The following table gives calculated values for the Young's modulus and transverse speed of sound of 17 crystals of two elements. The calculations were carried out in Quantum ESPRESSO 7.5 with rev-vdW-DF2. The mean atomic mass is included for comparison. It is fixed by the formula and is not a computed result.

| crystal | structure | mean atomic mass (u) | Young's modulus (GPa) | transverse speed of sound (km/s) |
|---|---|---|---|---|
| BN | wurtzite | 12.4 | 859.0 | 10.5 |
| CO | rock salt | 14.0 | 303.4 | 6.5 |
| AlN | zinc blende | 20.5 | 300.8 | 6.1 |
| AlN | NiAs type | 20.5 | 435.7 | 6.8 |
| BP | wurtzite | 20.9 | 365.1 | 7.4 |
| ZnO | P4_2/mnm | 40.7 | 87.4 | 2.4 |
| GeS | rock salt | 52.3 | 120.1 | 3.4 |
| SiSe2 | I-42d | 62.0 | 40.5 | 2.0 |
| CdO | rock salt | 64.2 | 126.0 | 2.4 |
| InCl | Cmcm | 75.1 | 19.0 | 1.3 |
| SnS | Pnma | 75.4 | 51.6 | 2.0 |
| SnS | NiAs type | 75.4 | 56.5 | 2.1 |
| PbS | NiAs type | 119.6 | 67.7 | 1.9 |
| PbS | rock salt | 119.6 | 79.9 | 2.1 |
| TlCl | Cmcm | 119.9 | 17.7 | 1.0 |
| PbSe | NiAs type | 143.1 | 60.3 | 1.7 |
| PbTe | rock salt | 167.4 | 63.2 | 1.8 |

There is a general tendency for the transverse speed of sound to be higher where the Young's modulus is higher. The trend does not hold for PbS (NiAs type) and SnS (NiAs type). Although the Young's modulus of PbS (NiAs type) is higher (67.7 GPa compared with 56.5 GPa), its transverse speed of sound of 1.9 km/s is lower than the 2.1 km/s of SnS (NiAs type). The transverse speed of sound ranges from 1.0 km/s for TlCl to 10.5 km/s for BN. Of the crystals in the table, 3 contain nitrogen. Their mean transverse speed of sound is 7.8 km/s, whereas the remaining crystals have a mean of 2.7 km/s.